For 8 crystals that contain phosphorus, the densities of states near the Fermi level were calculated with PBE, using FLEUR, and are collected in the following table. The calculations were done on structures that had previously been relaxed with PBEsol. The column with the mean atomic mass is given by the formula alone and is not a calculated result.

| crystal | structure | mean atomic mass (u) | DOS within 0.2 eV of the Fermi level (states/eV per atom) |
|---|---|---|---|
| Al2PN | P-4m2 | 24.74 | 0.09 |
| WMoAs2P2 | Cm | 81.93 | 0.18 |
| LiYAuP2 | Pmmm | 70.95 | 0.43 |
| MoP | NiAs type | 63.46 | 0.43 |
| CaFe2AsP | I4mm | 51.53 | 0.45 |
| Co2P | antifluorite | 49.61 | 0.51 |
| BaFe2BiP | I4mm | 97.79 | 0.78 |
| YCu2PS2 | I4/mmm | 51.85 | 0.86 |

In this table, the density of states near the Fermi level does not follow the mean atomic mass in any clear way. The density of states near the Fermi level is highest for YCu2PS2 (0.86 states/eV per atom) and lowest for Al2PN (0.09 states/eV per atom).